## Crystals of space group Cm compared by minimum direct gap and effective electron mass

The table lists the minimum direct gap and effective electron mass of 13 crystals of space group Cm, calculated with PBEsol in GPAW. The mean atomic mass given in the table is obtained from the formula, not from the calculations.

```
crystal       minimum direct gap (eV)  electron mass (mₑ)  mean atomic mass (u)
Zr2SiGe3N8                      1.096                0.18                  38.6
Zn2SO                           1.192                0.16                  44.7
Al6Sb3AsP2                      0.398                0.14                  55.3
La4LuYO9                        3.946                1.31                  64.2
Zn5PbSe4S2                      1.545                0.18                  76.2
Mg4Pb4SeS7                      1.583                0.62                  76.8
Al2Ga3Sb3As2                    0.358                0.04                  77.8
ZnCd3Se4                        0.587                0.06                  89.8
Cd5PbSe4S2                      1.333                0.21                  95.8
Cd4Pb4SeS7                      1.565                0.69                  98.9
AlCdAgTe3                       0.444                0.08                 105.0
Cd6Te5Se                        0.564                0.05                 116.0
CsSrI3                          3.901                0.33                 120.2
```

With 3.946 eV, La4LuYO9 has the largest minimum direct gap in the table, while Al2Ga3Sb3As2 has the smallest, 0.358 eV. A larger minimum direct gap usually goes together with a larger effective electron mass in this table. This does not hold for ZnCd3Se4 and Al6Sb3AsP2: ZnCd3Se4 has the larger minimum direct gap of the two, 0.587 eV compared with 0.398 eV, while its effective electron mass of 0.06 mₑ is smaller than the 0.14 mₑ of Al6Sb3AsP2. Although Zn5PbSe4S2 and Cd4Pb4SeS7 are close in minimum direct gap, at 1.545 eV and 1.565 eV, their effective electron mass values of 0.18 mₑ and 0.69 mₑ are clearly different.